The maximum atomic spin moment and gap between filled and empty levels in this table came from HSE06 calculations run in VASP 6.6.1, one for each of the 10 point defects in crystals that contain zinc. The geometries came from an earlier relaxation with PBE.

\begin{tabular}{lrrrr}
\hline
crystal & crystal structure & defect & max. spin moment of an atom (μB) & gap between filled and empty levels (eV) \\
\hline
ZnHgTeSe & R3m & In-doped, cell of 28 atoms & 0.1 & 0.000 \\
ZnBeSe2 & P3m1 & Br-doped, cell of 36 atoms & 0.0 & 0.000 \\
Cs6ZnCdBr10 & I-42m & Br vacancy (next to 8 Br and 6 Cs), cell of 35 atoms & 0.1 & 0.000 \\
ZnCdTe2 & P3m1 & Tl-doped, cell of 36 atoms & 0.2 & 0.000 \\
ZnGa2O4 & spinel & 12.5\% N & 0.5 & 0.000 \\
ZnSiO3 & Imm2 & Zn vacancy, cell of 29 atoms & 0.4 & 0.061 \\
Zn3CdO4 & P3m1 & Zn vacancy (site 1 of 3), cell of 31 atoms & 0.4 & 0.211 \\
ZnSnS2 & – & 11.1\% In, sheet & 0.3 & 1.013 \\
ZnCdHgS3 & P3m1 & Mn-doped, +2\% biaxial strain in the (0001) plane, cell of 24 atoms & 4.5 & 1.432 \\
ZnSe & wurtzite & 5.56\% Fe, +2\% biaxial strain in the (0001) plane & 3.5 & 2.147 \\
\hline
\end{tabular}

There was a rough trend: a larger maximum atomic spin moment tended to come with a larger gap between filled and empty levels. Take ZnGa2O4 with 12.5% N and ZnSnS2 with 11.1% In. ZnGa2O4 with 12.5% N had a larger maximum atomic spin moment (0.5 μB vs. 0.3 μB) but a smaller gap between filled and empty levels (0.000 eV vs. 1.013 eV), which went against the trend. Mn-doped ZnCdHgS3 stood out with the largest maximum atomic spin moment of the set, 4.5 μB, and Br-doped ZnBeSe2 with the smallest maximum atomic spin moment, 0.0 μB.